## Computed formation energy and volume per atom for a set of crystals that contain cadmium

The following table reports calculated formation energy and volume per atom for 8 crystals that contain cadmium, obtained with rev-vdW-DF2 in CP2K 2026.2. Unlike the other columns, the mean atomic mass does not result from the calculations and is obtained from the formula alone.

```
crystal     structure  formation energy (eV/atom)  mean atomic mass (u)  volume per atom (Å³)
HgCdTe2         F-43m                     -0.3422                   142                36.526
CdHgS2             Cm                     -0.4778                    94                26.402
Cd6TeSe2S3       P3m1                     -0.6033                    88                28.690
CdHg4Te5        I-4m2                     -0.1370                   155                36.932
CdHg4S5         I-4m2                     -0.3195                   108                26.657
CdHg3TeS3        Pmm2                     -0.1557                   117                23.302
TaCdSe2         P-6m2                     -0.5954                   113                23.714
Cd2Hg2SeS3       P3m1                     -0.4553                   100                27.328
```

- The highest formation energy in the table belongs to CdHg4Te5 (-0.1370 eV/atom) and the lowest formation energy to Cd6TeSe2S3 (-0.6033 eV/atom).
- For the majority of entries, a crystal whose formation energy is higher than that of another also has a higher mean atomic mass.
- This trend is not without exceptions. Cd2Hg2SeS3 has a higher formation energy than TaCdSe2 (-0.4553 eV/atom against -0.5954 eV/atom), yet its mean atomic mass is lower (100 u against 113 u).
- Separating the 3 crystals that contain selenium from the rest gives mean values of the formation energy of -0.5513 eV/atom and -0.2864 eV/atom, respectively.